Here we look at 10 crystals of the NiAs type. For each one, the table gives the lattice parameter c and longitudinal speed of sound, calculated with HSE06 using the unnamed plane-wave code.

```
crystal  c (Å)  longitudinal speed of sound (km/s)
MoAs      6.69                                6.60
MoP       6.40                                7.94
SrO       6.20                                5.48
RhPb      5.83                                3.80
IrPb      5.70                                3.70
MoC       5.67                                8.82
AuPb      5.63                                2.58
AuSn      5.58                                3.13
PdPb      5.56                                3.18
AuSi      5.47                                3.66
```

The longitudinal speed of sound runs from 2.58 km/s for AuPb up to 8.82 km/s for MoC. As a general tendency, the lattice parameter c is larger where the longitudinal speed of sound is higher. Here is one case that does not fit: the longitudinal speed of sound is 8.82 km/s for MoC and 5.48 km/s for SrO, while the lattice parameter c is 5.67 Å for MoC and 6.20 Å for SrO, so MoC has the smaller lattice parameter c of the two. The crystals that contain molybdenum, 3 in all, have a mean longitudinal speed of sound of 7.79 km/s, while the other crystals have a mean of 3.65 km/s.